The shear modulus, lattice parameter a, density and lattice parameter b of crystals of space group Pmm2 that contain rhenium

This table gives the shear modulus, lattice parameter a, density and lattice parameter b for 8 crystals of space group Pmm2 that contain rhenium. The values come from calculations with MACE-MPA-0, done in MACE.

| crystal | shear modulus (GPa) | a (Å) | density (g/cm³) | b (Å) |
|---|---|---|---|---|
| Pd5Re3 | 83 | 2.7561 | 15.1 | 4.501 |
| Co5Re3 | 100 | 2.6419 | 14.2 | 4.200 |
| Ru5Re3 | 179 | 2.7567 | 15.4 | 4.344 |
| TaReMo2P4 | 123 | 3.1759 | 10.0 | 3.215 |
| Ir5Re3 | 197 | 2.7617 | 21.7 | 4.399 |
| Rh5Re3 | 144 | 2.7404 | 15.6 | 4.386 |
| FeCuRe2 | 76 | 2.6718 | 15.3 | 4.287 |
| Re3Mo | 45 | 2.8121 | 17.7 | 4.495 |

Of all crystals in the table, Ir5Re3 has the highest shear modulus, at 197 GPa. The lowest shear modulus belongs to Re3Mo, at 45 GPa. Knowing the shear modulus of a crystal here says little about its density. Along Co5Re3 100 GPa, Rh5Re3 144 GPa, Ir5Re3 197 GPa, one element is replaced by the next one down its group. Each step raises the shear modulus.